Here we compare maximum atomic spin moments for 11 crystals of space group P-42_1m. The values come from calculations with r2SCAN, run in VASP 6.6.1. The geometry was not relaxed here. That step used PBE+U beforehand. Unlike the other values, the mean atomic mass is not computed. It is read off the formula.

```
crystal	mean atomic mass (u)	max. spin moment of an atom (μB)
K2MnAs2O7	33	4.5
Ca2CoGe2O7	33	2.6
Sr2CoSi2O7	34	2.7
Ca2Co2SiO7	28	2.9
Ba2FeGe2O7	49	3.6
Li2V2ZnO7	24	0.0
Sr2Ti2MnO7	36	4.4
Sr2Mn2GeO7	39	3.7
Na2V2CrO7	26	3.5
Ca2NiSn2O7	41	1.6
CoGe2Pb2O7	61	2.6
```

Of all the crystals here, K2MnAs2O7 has the largest maximum atomic spin moment. Its value is 4.5 μB. The smallest maximum atomic spin moment is that of Li2V2ZnO7, 0.0 μB. Compare maximum atomic spin moment with mean atomic mass. No clear pattern emerges in this table.